Here we summarize SevenNet-l3i5 calculations in SevenNet of the elastic constant C44, volume per atom, elastic constant C12 and elastic constant C11 for 20 crystals with the fcc structure.

```
crystal  C44 (GPa)  volume per atom (Å³)  C12 (GPa)  C11 (GPa)
Li             8.2                20.119       13.1         11
Au             8.9                18.130      131.5        154
Ca            10.8                42.275       12.7         20
Sr            11.2                54.790        8.0         14
Sb            11.5                27.388       56.6         50
Al            15.7                16.469       62.0        104
Ti            16.1                17.331      108.9        114
Th            22.2                32.116       44.9         82
Ag            29.7                18.069       84.3        111
Tc            63.0                14.644      266.1        351
Cu            63.3                11.791      141.8        183
Pt            77.7                15.726      224.1        295
Pd            80.8                15.462      147.2        204
Co           116.8                10.939       83.3        132
Ni           123.8                10.832      183.3        283
Re           126.2                15.120      324.6        455
Ru           127.4                13.979      280.9        394
Rh           147.6                14.240      229.5        347
Ir           162.6                14.557      300.5        462
Fe           174.3                10.658      114.6        139
```

- The volume per atom is largest for Sr, with 54.790 Å³, and smallest for Fe, with 10.658 Å³.
- As a rule, the elastic constant C44 is lower where the volume per atom is larger, with some exceptions.
- One exception is Re, with a volume per atom of 15.120 Å³ and an elastic constant C44 of 126.2 GPa, compared with Cu, with a volume per atom of 11.791 Å³ and an elastic constant C44 of 63.3 GPa. Its volume per atom is larger, but its elastic constant C44 is higher.
- The volume per atom of Tc (14.644 Å³) is close to that of Ir (14.557 Å³), yet their elastic constant C44 differs clearly, at 63.0 GPa and 162.6 GPa.